## Table of ionisation energy, band gap, electron affinity and mean nearest-neighbour distance for films that contain tellurium

Using VASP with PBE, we computed ionisation energy, band gap, electron affinity and mean nearest-neighbour distance for 11 films that contain tellurium. The values follow.

| crystal | crystal structure | film | ionisation energy (eV) | band gap (eV) | electron affinity (eV) | mean nearest-neighbour distance (Å) |
|---|---|---|---|---|---|---|
| KNaTe(001) | Pnma | 14.1 Å | 3.55 | 1.80 | 1.7 | 3.211 |
| Na2Ag2TeO(100) | Cmm2 | 8.2 Å | 3.72 | 1.52 | 2.2 | 2.236 |
| CaHfTeO2(100) | I4mm | 3.8 Å | 4.33 | 1.64 | 2.7 | 2.216 |
| In2Sb2Te5Se(010) | Cm | 6.4 Å | 5.03 | 0.72 | 4.3 | 2.754 |
| Zn5TeSeS3(100) | Imm2 | 4.0 Å | 5.15 | 1.81 | 3.3 | 2.319 |
| Zn2BeHg2Te5(11-20) | R3m | 6.6 Å | 5.19 | 1.24 | 3.9 | 2.627 |
| ZnCd2Te3(100) | I-4m2 | 9.1 Å | 5.25 | 1.41 | 3.8 | 2.734 |
| Hg3TeSeS(11-20) | P3m1 | 8.9 Å | 5.29 | 0.69 | 4.6 | 2.609 |
| CdTe(110) | – | 9 Å, Te at the surface | 5.30 | 1.37 | 3.9 | 2.813 |
| ZnHgTeS(11-20) | P3m1 | 6.5 Å | 5.63 | 1.39 | 4.2 | 2.433 |
| TeO3(11-20) | R-3c | 12.6 Å | 8.59 | 0.18 | 8.4 | 1.922 |

- Of all entries, Zn5TeSeS3(100) has the largest band gap, at 1.81 eV, and TeO3(11-20) the smallest, at 0.18 eV.
- A larger electron affinity mostly goes with a smaller band gap.
- Compared with Na2Ag2TeO(100), Zn5TeSeS3(100) has a larger electron affinity (3.3 eV, 2.2 eV) and still a larger band gap (1.81 eV, 1.52 eV).